Here we collect 7 crystals of four elements. For each, the mean nearest-neighbour distance and band gap were calculated with PBEsol+D3(BJ), using SIESTA. We should keep in mind that these results do not show whether each crystal can be made. Some are known only from calculations.

```
crystal            mean nearest-neighbour distance (Å)  band gap (eV)
SrAgSF (P4/nmm)                                  2.535          1.440
AlInSbP (P-4m2)                                  2.528          0.234
KLiBi2O6 (R3)                                    2.156          0.301
Ga4SbAs2P (Amm2)                                 2.424          0.000
Al2GaSb2As (P3m1)                                2.547          0.310
AlBSbP (R3m)                                     2.146          0.657
NaAgAu2F8 (I422)                                 2.040          0.886
```

The largest band gap in the table belongs to SrAgSF (1.440 eV). The smallest band gap belongs to Ga4SbAs2P (0.000 eV). If we compare the mean nearest-neighbour distance with the band gap, no consistent pattern appears for these crystals. The mean band gap is 0.300 eV among the 4 crystals that contain antimony and 0.876 eV among the rest. SrAgSF and Al2GaSb2As have nearly the same mean nearest-neighbour distance (2.535 Å and 2.547 Å), yet their values of band gap differ clearly: 1.440 eV against 0.310 eV.